**Calculated distance to the site's neighbours and change in volume per atom of point defects in crystals that contain copper**

I run PET-OMAD-S calculations in UPET 0.3.1 for 13 point defects in crystals that contain copper, and the table shows the resulting distance to the site's neighbours and change in volume per atom.

```
crystal	crystal structure	defect	mean distance to neighbours (Å)	change in volume (%)
CdCu2SnS4	I-42m	N-doped, cell of 32 atoms	2.027	-2.9
Ti2Al2NiCu2Ir	P-4m2	Zn-doped, cell of 32 atoms	2.594	0.5
ZnCuS2	P-4m2	25% In	2.451	3.8
CdCu2GeTe4	I-42m	5% Bi	2.688	0.3
Cu	fcc	1.85% Be	2.483	-0.5
CuAu	P4/mmm	Pt-doped, cell of 32 atoms	2.696	-0.5
Co2CuS4	spinel	25% Si	2.282	2.5
Al2CuIr	Pmmm	25% Si, −3% biaxial strain in the (100) plane	2.727	0.3
TaCu3S4	P-43m	8.33% Zn	2.382	0.4
KCu4Se3	P4/mmm	Ba-doped, cell of 32 atoms	3.353	-0.6
TiAlCu	P3m1	25% Zn	2.731	1.7
NiCuAgSn	F-43m	Al-doped, cell of 32 atoms	2.571	-1.3
CuS2	Pa-3	Se-doped, cell of 24 atoms	2.184	1.2
```

Of all the crystals here, Ba-doped KCu4Se3 comes out with the largest distance to the site's neighbours (3.353 Å), while N-doped CdCu2SnS4 has the smallest (2.027 Å). Between the distance to the site's neighbours and the change in volume per atom, this table shows no clear relation. ZnCuS2 with 25% In has a change in volume per atom of 3.8 % and Cu with 1.85% Be one of −0.5 %, although their distance to the site's neighbours is almost the same (2.451 Å and 2.483 Å).